Results for crystals with the wurtzite structure: lattice parameter a and density

The table lists the lattice parameter a and density of 8 crystals with the wurtzite structure, calculated with PBE in VASP 6.6.1.

```
crystal,a (Å),density (g/cm³)
PtSi,3.59,9.481
NiS,3.49,4.684
BeO,2.71,2.956
AgCl,4.30,4.292
PdSe,3.82,6.769
GeC,3.25,5.762
MoN,2.97,7.699
NbP,3.44,5.231
```

Comparing lattice parameter a with density for these crystals gave no clear tendency in either direction. The calculated lattice parameter a was largest for AgCl (4.30 Å) and smallest for BeO (2.71 Å).